# Crystals with the half-Heusler structure: calculated maximum zone-centre phonon frequency without LO shift, minimum optical phonon frequency and mean nearest-neighbour distance

For this numerical experiment the maximum zone-centre phonon frequency without LO shift, minimum optical phonon frequency and mean nearest-neighbour distance of 11 crystals with the half-Heusler structure were calculated with PBE, using CP2K 2026.2, and the results are collected in the following table.

```json
[
  {"crystal": "NiPtSi", "max. phonon at Γ, no LO shift (cm⁻¹)": 359.2, "min. optical phonon at Γ (cm⁻¹)": 199.33, "mean nearest-neighbour distance (Å)": 2.4328},
  {"crystal": "TaNiSi", "max. phonon at Γ, no LO shift (cm⁻¹)": 303.3, "min. optical phonon at Γ (cm⁻¹)": 230.83, "mean nearest-neighbour distance (Å)": 2.4520},
  {"crystal": "NbNiSi", "max. phonon at Γ, no LO shift (cm⁻¹)": 297.6, "min. optical phonon at Γ (cm⁻¹)": 253.04, "mean nearest-neighbour distance (Å)": 2.4583},
  {"crystal": "TiPtSi", "max. phonon at Γ, no LO shift (cm⁻¹)": 288.4, "min. optical phonon at Γ (cm⁻¹)": 250.68, "mean nearest-neighbour distance (Å)": 2.5541},
  {"crystal": "IrMoSi", "max. phonon at Γ, no LO shift (cm⁻¹)": 288.1, "min. optical phonon at Γ (cm⁻¹)": 239.13, "mean nearest-neighbour distance (Å)": 2.5335},
  {"crystal": "TiSeO", "max. phonon at Γ, no LO shift (cm⁻¹)": 262.1, "min. optical phonon at Γ (cm⁻¹)": -166.67, "mean nearest-neighbour distance (Å)": 2.4853},
  {"crystal": "ZrSeO", "max. phonon at Γ, no LO shift (cm⁻¹)": 260.4, "min. optical phonon at Γ (cm⁻¹)": -127.52, "mean nearest-neighbour distance (Å)": 2.5977},
  {"crystal": "NbPtSi", "max. phonon at Γ, no LO shift (cm⁻¹)": 237.5, "min. optical phonon at Γ (cm⁻¹)": 208.63, "mean nearest-neighbour distance (Å)": 2.6058},
  {"crystal": "ScNiSb", "max. phonon at Γ, no LO shift (cm⁻¹)": 231.8, "min. optical phonon at Γ (cm⁻¹)": 195.23, "mean nearest-neighbour distance (Å)": 2.6553},
  {"crystal": "YPtSb", "max. phonon at Γ, no LO shift (cm⁻¹)": 174.6, "min. optical phonon at Γ (cm⁻¹)": 126.33, "mean nearest-neighbour distance (Å)": 2.8720},
  {"crystal": "ScTlGe", "max. phonon at Γ, no LO shift (cm⁻¹)": 153.3, "min. optical phonon at Γ (cm⁻¹)": 90.99, "mean nearest-neighbour distance (Å)": 2.9506}
]
```

At the upper end of the mean nearest-neighbour distance values stands ScTlGe with 2.9506 Å, and at the lower end stands NiPtSi with 2.4328 Å. A general tendency emerges from the data, in that a lower maximum zone-centre phonon frequency without LO shift is usually found in crystals with a larger mean nearest-neighbour distance. An exception to the trend appears when TiPtSi is compared with TiSeO. The mean nearest-neighbour distance of TiPtSi, 2.5541 Å, is larger than that of TiSeO, 2.4853 Å, and still its maximum zone-centre phonon frequency without LO shift is higher, 288.4 cm⁻¹ against 262.1 cm⁻¹.

The table below gives the computed phonon frequencies. By convention, an imaginary frequency is entered as a negative number, and its appearance shows that the structure is not stable in this form.